Crystals with the Heusler structure that contain tin: calculated entropy at 298 K, Grüneisen parameter and volume per atom

Here are the entropy at 298 K, Grüneisen parameter and volume per atom I calculated for 13 crystals with the Heusler structure that contain tin, using PET-OMAD-S as implemented in UPET.

| crystal | entropy at 298 K (J/(K·mol of atoms)) | Grüneisen parameter at 300 K | volume per atom (Å³) |
|---|---|---|---|
| ScNi2Sn | 35.2 | 2.24 | 14.705 |
| ScPd2Sn | 41.1 | 2.77 | 17.082 |
| MgNi2Sn | 33.6 | 2.14 | 14.136 |
| LuPd2Sn | 46.6 | 3.02 | 18.143 |
| YAu2Sn | 51.1 | 2.65 | 20.759 |
| ZrNi2Sn | 39.0 | 2.75 | 15.087 |
| YPd2Sn | 45.6 | 3.26 | 18.713 |
| YCu2Sn | 40.5 | 2.08 | 17.470 |
| Ni2AgSn | 36.9 | 2.38 | 14.043 |
| LuRu2Sn | 36.0 | 1.86 | 16.820 |
| LiPd2Sn | 35.2 | 2.17 | 15.250 |
| HfNi2Sn | 39.6 | 2.55 | 14.909 |
| LuNi2Sn | 41.0 | 2.50 | 15.751 |

The volume per atom ranges from 14.043 Å³ for Ni2AgSn up to 20.759 Å³ for YAu2Sn. The entropy at 298 K and the volume per atom broadly go together here, so that a higher entropy at 298 K usually comes with a larger volume per atom. HfNi2Sn and LuRu2Sn go against the trend. With an entropy at 298 K of 39.6 J/(K·mol of atoms), HfNi2Sn lies above LuRu2Sn at 36.0 J/(K·mol of atoms), while its volume per atom is smaller, at 14.909 Å³ against 16.820 Å³.